For 10 crystals that contain antimony, the minimum optical phonon frequency, formation energy, maximum zone-centre phonon frequency without LO shift and mean nearest-neighbour distance given here were calculated with PET-OMAD-S, using UPET.

```
crystal,structure,min. optical phonon at Γ (cm⁻¹),formation energy (eV/atom),"max. phonon at Γ, no LO shift (cm⁻¹)",mean nearest-neighbour distance (Å)
TaNbSb2,Imm2,109.7,-0.13,248.3,2.77
TaNb3Sb2As2,Cm,89.1,-0.44,274.3,2.64
Mg3Sb2,P-3m1,75.0,-0.38,242.7,2.87
AlIn3Sb2As2,C2,45.0,-0.16,325.1,2.59
GaIn4SbAs4,I-4m2,35.5,-0.17,231.5,2.61
Al7SbAs6,R3m,35.3,-0.37,375.0,2.47
Sb4Te3Se3,C2,30.8,-0.09,183.4,2.74
CuSbS2,Amm2,-79.5,-0.10,282.7,2.45
SrHfSb2S2,P4mm,-91.6,-1.04,283.5,2.74
Al3B3SbN5,Amm2,-221.3,-0.38,1304.3,1.66
```

Taken as a whole, the data suggest that a larger mean nearest-neighbour distance is usually accompanied by a lower maximum zone-centre phonon frequency without LO shift. One departure from this pattern concerns SrHfSb2S2 and GaIn4SbAs4. The mean nearest-neighbour distance of SrHfSb2S2 is larger (2.74 Å against 2.61 Å), while its maximum zone-centre phonon frequency without LO shift is higher (283.5 cm⁻¹ against 231.5 cm⁻¹). Another case of this kind concerns Mg3Sb2 and Sb4Te3Se3. The mean nearest-neighbour distance of Mg3Sb2 is larger, at 2.87 Å as opposed to 2.74 Å, while its maximum zone-centre phonon frequency without LO shift is higher, with 242.7 cm⁻¹ for Mg3Sb2 and 183.4 cm⁻¹ for Sb4Te3Se3.

The phonon frequencies are listed in the table. By convention, an imaginary frequency is given as a negative number, and any such frequency shows that the structure is unstable in this form.